## Crystals of space group C2: effective hole mass and band gap

Calculated values of effective hole mass and band gap are given for 6 crystals of space group C2. The calculations used PBE in GPAW. Structures come from an earlier relaxation with r2SCAN.

```
crystal,hole mass (mₑ),band gap (eV)
LuYSi2O7,2.5,4.9
Ta2Pb3O8,1.3,3.1
Nb2Pb3O8,1.2,3.0
Si11Sn,0.2,0.5
Si11C,0.2,0.4
In7As2P5,0.1,0.3
```

The band gap and the effective hole mass broadly move together: crystals with a larger band gap generally have a larger effective hole mass. The mean band gap is 3.7 eV over the 3 crystals that contain oxygen and 0.4 eV over the remainder.